Crystals that contain oxygen: volume per atom, band gap and formation energy

Using VASP at the PBEsol level, we have calculated the volume per atom, band gap and formation energy of 16 crystals that contain oxygen, and the table below sets them side by side.

| crystal | structure | volume per atom (Å³) | band gap (eV) | formation energy (eV/atom) |
|---|---|---|---|---|
| Mg3Cu2O5 | I4/mmm | 9.228 | 0.0 | -1.9140 |
| TlCuO2 | P6_3/mmc | 15.290 | 0.0 | -0.6138 |
| CoWPb2O6 | Fm-3m | 12.380 | 0.0 | -1.5200 |
| Ni2SO | P3m1 | 12.482 | 0.0 | -0.4628 |
| FeNi2O4 | spinel | 9.518 | 0.0 | -1.0682 |
| TiAlBi2O6 | Amm2 | 11.837 | 0.0 | -2.1440 |
| AlIn3Cu4O8 | P2/m | 12.716 | 0.5 | -1.3821 |
| KAgGeO3 | C2/c | 15.214 | 0.9 | -1.3408 |
| TaAl2BiO8 | P2 | 10.439 | 1.6 | -2.4121 |
| Sn2CO6 | C222 | 16.391 | 1.7 | -1.1304 |
| Na4I2O | I4/mmm | 24.349 | 2.3 | -1.3727 |
| La2YAlO6 | Amm2 | 14.001 | 2.7 | -3.4113 |
| Gd2O3 | C2/m | 14.155 | 2.9 | -3.5646 |
| LaLuAl2O6 | P2_1/c | 12.715 | 3.3 | -3.1596 |
| LuNbO4 | P2/c | 11.670 | 3.3 | -3.2448 |
| SiO2 | Pna2_1 | 15.209 | 5.7 | -2.8850 |

The formation energy ranges from -3.5646 eV/atom for Gd2O3 up to -0.4628 eV/atom for Ni2SO. In most cases, a crystal with a higher formation energy has a smaller band gap, though this should be read as a tendency rather than a strict rule. The tendency does not hold for Sn2CO6 and TiAlBi2O6. With a higher formation energy (-1.1304 eV/atom against -2.1440 eV/atom), Sn2CO6 still has a larger band gap (1.7 eV against 0.0 eV).